Niobium-doped crystals: density of states near the Fermi level and distance to the site's neighbours

Calculations with r2SCAN in the unnamed plane-wave code provided the density of states near the Fermi level and distance to the site's neighbours for the 18 niobium-doped crystals in the following table.

```
crystal   crystal structure                      defect  DOS within 0.4 eV of the Fermi level (states/eV per atom)  mean distance to neighbours (Å)
PtMo3                 Pm-3n  Nb-doped, cell of 32 atoms                                                       0.96                            2.921
Ti2Sn              P6_3/mmc  Nb-doped, cell of 36 atoms                                                       0.80                            3.030
Ti2Cu                I4/mmm  Nb-doped, cell of 27 atoms                                                       0.76                            2.825
Ti3Pd5               P4/mmm  Nb-doped, cell of 32 atoms                                                       0.72                            2.932
Ti2Pd                I4/mmm  Nb-doped, cell of 27 atoms                                                       0.72                            2.951
ZrPdAs                P-62m  Nb-doped, cell of 27 atoms                                                       0.57                            2.948
Ti2CuAg                P4mm  Nb-doped, cell of 32 atoms                                                       0.57                            2.912
GaMo2C             P6_3/mmc  Nb-doped, cell of 32 atoms                                                       0.55                            2.156
TiAl3            Cu3Au type  Nb-doped, cell of 32 atoms                                                       0.52                            2.814
Zr5Si3             P6_3/mcm  Nb-doped, cell of 32 atoms                                                       0.48                            2.777
VWN2                   Imm2  Nb-doped, cell of 32 atoms                                                       0.48                            2.177
ZrPd7As2             I4/mmm  Nb-doped, cell of 50 atoms                                                       0.46                            2.800
WMoN2                Pmc2_1  Nb-doped, cell of 32 atoms                                                       0.36                            2.222
Ta2VB6                 R-3m  Nb-doped, cell of 36 atoms                                                       0.36                            2.433
HfTa4C5                R-3m  Nb-doped, cell of 40 atoms                                                       0.28                            2.270
HfSi2                  Cmcm  Nb-doped, cell of 30 atoms                                                       0.27                            2.752
YZrN2                  R-3m  Nb-doped, cell of 28 atoms                                                       0.23                            2.309
TaAgS3                 Cmcm  Nb-doped, cell of 30 atoms                                                       0.04                            2.572
```

Where the distance to the site's neighbours is larger, the density of states near the Fermi level is in most cases higher too. One case against the tendency: Nb-doped HfSi2, with a larger distance to the site's neighbours than Nb-doped GaMo2C (2.752 Å against 2.156 Å), has a density of states near the Fermi level of 0.27 states/eV per atom, which is lower than the 0.55 states/eV per atom of Nb-doped GaMo2C. Averaged over the 3 crystals that contain nitrogen, the distance to the site's neighbours is 2.236 Å, compared with 2.740 Å for the rest. For distance to the site's neighbours, the extremes are Nb-doped Ti2Sn with 3.030 Å and Nb-doped GaMo2C with 2.156 Å.